Calculated values of minimum direct gaps are tabulated for 10 crystals that contain tellurium. The method is PBE and the program GPAW. Unlike the other columns, the mean atomic mass comes directly from the formula.

```
crystal,mean atomic mass (u),minimum direct gap (eV)
Li2ZrTeO6 (R3),33,2.96
MgGe2TeO6 (Fm-3m),39,2.03
WTeO6 (R-3),51,2.14
Zn4TeSe3 (Cm),78,0.82
Na2Bi2TeS3 (Cm),86,1.27
MgZnTe2 (Pmc2_1),86,1.57
Sb2As2Te3S3 (C2/m),87,0.57
Mg2Pb2TeSe3 (P3m1),103,1.79
BiSb3Te4S2 (Cm),115,0.38
SnPb2Te4 (Ama2),149,0.66
```

The minimum direct gap ranges from 0.38 eV for BiSb3Te4S2 to 2.96 eV for Li2ZrTeO6. On the whole, the minimum direct gap is smaller where the mean atomic mass is higher. Mg2Pb2TeSe3 and Zn4TeSe3 go against this: Mg2Pb2TeSe3 has the higher mean atomic mass (103 u against 78 u), yet its minimum direct gap is larger (1.79 eV against 0.82 eV). The mean minimum direct gap is 2.38 eV over the 3 crystals that contain oxygen and 1.01 eV over the remainder.